**Table of density, bulk modulus and longitudinal speed of sound for crystals that contain cobalt**

Calculations with EAM in LAMMPS 22 Jul 2025 gave the density, bulk modulus and longitudinal speed of sound of 10 crystals that contain cobalt, which are collected in this table.

| crystal | density (g/cm³) | bulk modulus (GPa) | longitudinal speed of sound (km/s) |
|---|---|---|---|
| Co3Ni2Pd (P3m1) | 9.37 | 174 | 5.26 |
| CoNi3Cu4 (R3m) | 8.93 | 141 | 5.12 |
| FeCo2Pd3 (Pmm2) | 10.33 | 187 | 5.04 |
| CoNi2Cu4 (Imm2) | 8.92 | 138 | 5.03 |
| Co4Ni2Cu5Pt (Pmm2) | 10.42 | 156 | 4.76 |
| Co2CuAg (R3m) | 9.17 | 138 | 4.60 |
| TaCoCu (Imma) | 12.76 | 175 | 4.54 |
| CoPt (WC type) | 16.62 | 242 | 4.40 |
| CoCu5Pt (Cm) | 11.58 | 146 | 4.35 |
| FeCoPt (P3m1) | 13.95 | 177 | 4.16 |

In most cases, a higher longitudinal speed of sound went with a lower density. Co3Ni2Pd and CoNi2Cu4 went against this. With a longitudinal speed of sound of 5.26 km/s, Co3Ni2Pd exceeded CoNi2Cu4, at 5.03 km/s, yet the density of Co3Ni2Pd was 9.37 g/cm³ and thus higher than the 8.92 g/cm³ of CoNi2Cu4. Splitting the table into the 4 crystals that contain nickel and the rest gave mean longitudinal speeds of sound of 5.04 km/s and 4.51 km/s. The highest longitudinal speed of sound in the table, 5.26 km/s, was found for Co3Ni2Pd. The lowest, 4.16 km/s, was found for FeCoPt.